Table of density, mean nearest-neighbour distance and formation energy for crystals that contain zirconium

The table below lists the density, mean nearest-neighbour distance and formation energy I have calculated so far for 14 crystals that contain zirconium, using SevenNet-0 in SevenNet 0.13.0. Unlike the other columns, the mean atomic mass needs no calculation beyond the formula.

| crystal | structure | density (g/cm³) | mean nearest-neighbour distance (Å) | formation energy (eV/atom) | mean atomic mass (u) |
|---|---|---|---|---|---|
| ZrHf2Ta3Sb2 | Pm | 12.822 | 2.7666 | -0.19 | 154.32 |
| ZrPtSi | P4_222 | 8.958 | 2.6242 | -0.67 | 104.80 |
| Ba4ZrHfPb2O12 | P4/mmm | 7.517 | 2.2980 | -2.53 | 71.27 |
| Zr2HfNbO8 | I-42m | 7.008 | 2.0562 | -3.12 | 48.49 |
| ZrAs | R3m | 6.649 | 2.7299 | -1.10 | 83.07 |
| Sr2ZrPbO6 | P4/mbm | 6.359 | 2.2351 | -2.49 | 56.97 |
| Ba4Zr2TiNbO12 | I4/mmm | 6.060 | 2.2298 | -3.12 | 53.23 |
| ZrGeO4 | P4/nbm | 5.874 | 1.8778 | -2.50 | 37.98 |
| BaZrSe3 | P6_3/mmc | 5.290 | 2.8872 | -1.62 | 93.09 |
| SrZrAl2O6 | P4/mmm | 5.260 | 2.0002 | -2.94 | 32.88 |
| ZrHfS4 | Cmmm | 4.733 | 2.5414 | -1.45 | 66.33 |
| Cs2ZrI6 | Fm-3m | 4.319 | 3.1887 | -1.43 | 124.27 |
| ZrGe2O6 | C222 | 3.086 | 1.7757 | -2.14 | 36.94 |
| ZrSiO4 | Fmmm | 2.064 | 1.7437 | -2.93 | 30.55 |

Cs2ZrI6 comes out with the largest mean nearest-neighbour distance in the table, 3.1887 Å, while the smallest mean nearest-neighbour distance, 1.7437 Å, belongs to ZrSiO4. Broadly, a crystal with a larger mean nearest-neighbour distance also has a higher mean atomic mass in these results. The trend does not hold for ZrAs and ZrPtSi. Although the mean nearest-neighbour distance of ZrAs is larger (2.7299 Å compared with 2.6242 Å), its mean atomic mass of 83.07 u is lower than the 104.80 u of ZrPtSi. Although ZrHf2Ta3Sb2 (2.7666 Å) and ZrAs (2.7299 Å) are nearly equal in mean nearest-neighbour distance, they differ clearly in mean atomic mass, with 154.32 u and 83.07 u respectively.